For 17 crystals that contain chromium, we calculated the volume per atom and band gap on the k-point mesh with PBE+U, using VASP 6.6.1, and gathered the results in the table. Gaps under 0.1 eV are given as zero. Whether all of these crystals can be made remains an open question that calculations of this kind do not answer, and some exist only on paper.

```
crystal      structure  volume per atom (Å³)  gap on the k-point mesh (eV)
Rb2NaCr3F12       R-3m                  16.5                          3.16
Rb2CrI6O18         P-1                  17.0                          0.90
Ba6Cr5O15          R32                  15.1                          0.48
Sr5Cr2BiO10     I4/mmm                  14.5                          0.00
Cr2Sb2O7         Fd-3m                  12.3                          0.00
CrAgF5          P2_1/c                  14.4                          0.22
YSc2CrO6        Cmc2_1                  12.0                          2.00
Sr5CrCo2O10         Cm                  14.4                          0.57
CrCuO2F2        P2_1/m                  12.0                          0.21
Mg2V2CrO8         Cmce                  11.7                          0.81
BaCrB2O6           R-3                  12.4                          0.00
MnCrSbO6        P4_2nm                  10.8                          0.71
Na2TaCr3O8        R-3m                  12.2                          2.61
NaCrF4          P2_1/c                  13.4                          3.67
Sr5Cr2SbO10     I4/mmm                  14.4                          0.00
LiCr3O6             P2                  11.2                          0.59
Li6Ti2CrF18      P-3m1                  11.1                          2.08
```

Whatever the volume per atom, the band gap on the k-point mesh seems to go its own way in this table. No crystal in the table exceeds the volume per atom of Rb2CrI6O18, at 17.0 Å³, and none falls below that of MnCrSbO6, at 10.8 Å³. The volume per atom barely differs between LiCr3O6 (11.2 Å³) and Li6Ti2CrF18 (11.1 Å³), but the band gap on the k-point mesh clearly does, at 0.59 eV and 2.08 eV.